Calculated with r2SCAN in VASP, the density and volume per atom of 11 crystals of space group P-3m1 are collected in the table below.

```
crystal      density (g/cm³)  volume per atom (Å³)
La3Zn2Ag                6.72                 26.99
In2S3                   4.59                 23.57
Hg3Se2S                 9.57                 22.89
SiGe3                   4.62                 22.10
CeCuSnH                 7.58                 17.71
K3NaCr2O8               2.81                 15.70
Li2LaYCu4P4             5.52                 15.54
CeCuSiH                 6.46                 14.95
Hf4Ti2CN5              11.16                 11.06
Ti2MoCN2                6.49                  9.88
SiC2                    3.16                  9.13
```

Across the table, knowing the volume per atom of a crystal says little about its density. Throughout, the density is taken as the mean atomic mass divided by the volume per atom, with masses in u, volumes in Å³, and a factor of 1.6605 for conversion to g/cm³. With 26.99 Å³, La3Zn2Ag has the largest volume per atom listed, while SiC2 has the smallest at 9.13 Å³. A mean volume per atom of 10.02 Å³ is found for the 3 crystals that contain carbon, against 19.93 Å³ for the others.

These results do not establish that all of the crystals can be made, and some exist only on paper.